Below are the volume per atom, density and formation energy of 15 crystals that contain phosphorus. They were calculated, not measured. The method was PBE, and the program was VASP 6.6.1. The mean atomic mass depends only on the formula. It is not an output of the calculations. Calculations of this kind leave open whether each crystal can be made. Some of the crystals exist only on paper.

```
crystal	structure	mean atomic mass (u)	volume per atom (Å³)	density (g/cm³)	formation energy (eV/atom)
Y2PTe2O	P-3m1	80	21.56	6.163	-1.041
K2Na2Pb2PN3	Fmm2	61	24.09	4.216	0.403
AlIn4AsP4	Cm	69	25.77	4.415	-0.295
In2SbP	Pmn2_1	96	31.07	5.109	-0.148
Zn2PBr	R-3m	60	19.72	5.087	-0.274
InB5P6	Cm	30	13.67	3.590	-0.125
LiPTe2	R3m	73	30.37	4.007	-0.210
In2TlP3	I-4m2	88	27.15	5.372	-0.082
TaNb6P7	P-6m2	68	16.01	7.077	-1.010
Al4SbP3	Pmm2	40	22.88	2.926	-0.467
GaIn5As5P	Cm	87	28.07	5.174	-0.247
AsPO4	Cmcm	28	12.60	3.731	-1.616
Ga5AsP2N2	Cm	51	17.22	4.951	-0.250
Ta2Nb2AsP3	Pm	89	16.35	9.083	-0.892
Ta2NbCrP4	Pmn2_1	79	15.16	8.637	-0.793
```

Where the density is higher, the mean atomic mass is mostly higher too. An exception appears with Ta2NbCrP4 and In2SbP. With 8.637 g/cm³, Ta2NbCrP4 has the higher density, while In2SbP has 5.109 g/cm³. The mean atomic mass of Ta2NbCrP4, 79 u, is lower than the 96 u of In2SbP.

Despite heavier atoms, In2SbP has the lower density. This follows from its volume per atom of 31.07 Å³. The corresponding value for Ta2NbCrP4 is 15.16 Å³. The volume ratio exceeds the mass ratio. A similar density does not imply a similar mean atomic mass. In2SbP has 5.109 g/cm³ and Zn2PBr has 5.087 g/cm³. The mean atomic masses are 96 u and 60 u. The mean density is 8.266 g/cm³ for the 3 crystals that contain niobium. For the rest it is 4.562 g/cm³.